Here we list 10 crystals that contain chromium together with their bulk moduli. The values are results of LDA calculations that we run in the unnamed plane-wave code. The formula gives the mean atomic mass, so no calculation enters it.

```
crystal  structure  mean atomic mass (u)  bulk modulus (GPa)
Cr2AlB2       Cmmm                  30.5                 254
CrN          P-6m2                  33.0                 412
CrN           R-3m                  33.0                 297
AlCr2C    P6_3/mmc                  35.7                 213
Cr2C         P-3m1                  38.7                 289
CrCl2         Pnnm                  41.0                  43
Cr2GaC    P6_3/mmc                  46.4                 216
HgCr2O4     spinel                  52.7                 196
Cr3PdN       Pm-3m                  55.3                 305
Cr3Ru        Pm-3n                  64.3                 308
```

The table places CrN (P-6m2) at one end of the bulk modulus range, with 412 GPa, and CrCl2 at the other, with 43 GPa. The mean atomic mass does not follow the bulk modulus in any clear way here.